## Computed volume per atom, band gap and density of states near the Fermi level for crystals that contain gallium

All entries in the table come from r2SCAN calculations in GPAW and give the volume per atom, band gap and density of states near the Fermi level of 6 crystals that contain gallium.

| crystal | structure | volume per atom (Å³) | band gap (eV) | DOS within 0.2 eV of the Fermi level (states/eV per atom) |
|---|---|---|---|---|
| Li2Ga | P6_3/mmc | 16.1 | 0.0 | 0.316 |
| Ga4FeIr3 | Im-3m | 13.4 | 0.0 | 0.181 |
| Ga3Ge | P6_3/mmc | 18.1 | 0.0 | 0.436 |
| LiGa2Pd | Heusler | 14.3 | 0.0 | 0.206 |
| TiGa3 | I4/mmm | 15.5 | 0.0 | 0.330 |
| GaSnTe2 | P4/mmm | 28.7 | 0.0 | 0.493 |

The volume per atom is largest for GaSnTe2, at 28.7 Å³, and smallest for Ga4FeIr3, at 13.4 Å³. Crystals with a larger volume per atom tend to have a higher density of states near the Fermi level as well. The trend does not hold for Li2Ga and TiGa3, among others: Li2Ga has the larger volume per atom of the two (16.1 Å³ against 15.5 Å³) but a lower density of states near the Fermi level (0.316 states/eV per atom against 0.330 states/eV per atom).